Substitution energy, change in volume per atom and distance to the site's neighbours across a set of point defects in crystals that contain magnesium

For 12 point defects in crystals that contain magnesium we list here the substitution energy, change in volume per atom and distance to the site's neighbours, which were obtained from calculations with PBEsol, carried out in the unnamed plane-wave code.

| crystal | crystal structure | defect | substitution energy (eV) | change in volume (%) | mean distance to neighbours (Å) |
|---|---|---|---|---|---|
| MgSc | CsCl type | Li-doped, cell of 32 atoms | 0.569 | −0.40 | 3.05 |
| MgCu2O3 | Pmmn | C-doped, cell of 48 atoms | 5.863 | 0.19 | 1.93 |
| KMgP | Cmme | Ba-doped, −4.5% biaxial strain in the (110) plane, cell of 24 atoms | 0.245 | 0.23 | 3.49 |
| Mg3ZnO4 | R-3m | N-doped, cell of 32 atoms | 5.041 | 0.43 | 2.11 |
| Mg2Pb4Se3S3 | Cm | Cl-doped, cell of 24 atoms | −0.059 | 0.73 | 3.07 |
| MgCd5S6 | P3m1 | Se-doped, cell of 36 atoms | 0.200 | 0.73 | 2.61 |
| MgZnCd2TeS3 | Pm | In-doped, cell of 32 atoms | 1.074 | 1.18 | 2.66 |
| Mg3Sc2Ru | P4/mmm | Ca-doped, cell of 54 atoms | 0.114 | 1.28 | 3.24 |
| MgSiN2 | Pna2_1 | V-doped, cell of 32 atoms | 1.956 | 1.63 | 1.86 |
| MgS | P6_3mc | In-doped, cell of 32 atoms | 2.836 | 1.87 | 2.63 |
| Mg3Nb6O11 | P-3m1 | As-doped, cell of 40 atoms | 5.819 | 3.22 | 2.50 |
| MgAl2O4 | Cmcm | Se-doped, cell of 70 atoms | 7.742 | 3.29 | 2.27 |

Of the crystals listed, Ba-doped KMgP has the largest distance to the site's neighbours, 3.49 Å, and V-doped MgSiN2 the smallest, at 1.86 Å. The substitution energy broadly moves against the distance to the site's neighbours, so that crystals whose distance to the site's neighbours is larger tend to have a substitution energy that is lower. Compare As-doped Mg3Nb6O11 and V-doped MgSiN2. Although the distance to the site's neighbours of As-doped Mg3Nb6O11 is larger (2.50 Å against 1.86 Å), its substitution energy (5.819 eV) is higher than the 1.956 eV of V-doped MgSiN2. The 4 crystals that contain oxygen have a mean distance to the site's neighbours of 2.20 Å, whereas the others average 2.83 Å. The defects considered here are neutral, and their energies refer to atoms exchanged with the pure elements.